Computed values for crystals of space group P4/mmm that contain zinc: volume per atom, density and density of states near the Fermi level

With PBE in GPAW, the volume per atom, density and density of states near the Fermi level were calculated for 11 crystals of space group P4/mmm that contain zinc. The results are listed in the table.

| crystal | volume per atom (Å³) | density (g/cm³) | DOS within 0.2 eV of the Fermi level (states/eV per atom) |
|---|---|---|---|
| ZnSnTe2 | 26.3 | 6.95 | 0.60 |
| Sc2ZnPb | 21.5 | 6.99 | 0.70 |
| MgZn | 18.0 | 4.14 | 0.33 |
| ZnAg | 16.0 | 8.96 | 0.25 |
| NbVZn6 | 14.6 | 7.63 | 0.45 |
| ZnPt | 14.6 | 14.86 | 0.22 |
| ZnPd | 14.4 | 9.90 | 0.22 |
| Mn2ZnCu | 13.4 | 7.38 | 0.93 |
| Zn5Ni4Ag | 12.9 | 8.64 | 0.34 |
| Zn2AlNi3 | 12.1 | 7.64 | 0.49 |
| ZnNi | 12.0 | 8.55 | 0.31 |

The density and the density of states near the Fermi level tend to move in opposite directions. A higher density is mostly found with a lower density of states near the Fermi level. Against this tendency, the density of states near the Fermi level of Mn2ZnCu (0.93 states/eV per atom) is higher than that of MgZn (0.33 states/eV per atom), although Mn2ZnCu has a higher density (7.38 g/cm³ against 4.14 g/cm³).

It is known that PBE usually gives slightly larger volumes than measured. The densities are thus slightly too low.